### Change in volume per atom and gap between filled and empty levels for a set of gallium-doped crystals that contain phosphorus

For 8 gallium-doped crystals that contain phosphorus, the change in volume per atom and gap between filled and empty levels were calculated with PBEsol, using VASP 6.6.1. The values are given in the table below.

| crystal | crystal structure | defect | change in volume (%) | gap between filled and empty levels (eV) |
|---|---|---|---|---|
| AlP | wurtzite | Ga-doped, cell of 36 atoms | -0.09 | 1.782 |
| Al3AsP2 | P3m1 | Ga-doped, cell of 24 atoms | -0.12 | 1.250 |
| BeCdGe2P4 | I-4 | Ga-doped, cell of 40 atoms | -0.05 | 0.000 |
| NiSi3P4 | Fmm2 | Ga-doped, +0.75% biaxial strain in the (110) plane, cell of 32 atoms | 0.21 | 0.000 |
| AlInAsP | P3m1 | Ga-doped, cell of 36 atoms | -0.05 | 0.676 |
| AlIn3Sb2P2 | Cm | Ga-doped, cell of 32 atoms | -0.02 | 0.000 |
| AlIn5P6 | P-4m2 | Ga-doped, cell of 48 atoms | -0.01 | 0.821 |
| Zn3P2S8 | P-4n2 | Ga-doped, cell of 26 atoms | 2.56 | 0.000 |

For most entries, a larger gap between filled and empty levels is accompanied by a smaller change in volume per atom. Ga-doped AlIn5P6 and Ga-doped BeCdGe2P4 run against this tendency. Although Ga-doped AlIn5P6 has the larger gap between filled and empty levels (0.821 eV, compared with 0.000 eV for Ga-doped BeCdGe2P4), its change in volume per atom of -0.01 % is larger than the -0.05 % of Ga-doped BeCdGe2P4. The mean change in volume per atom is -0.06 % among the 5 crystals that contain aluminium and 0.91 % among those that do not.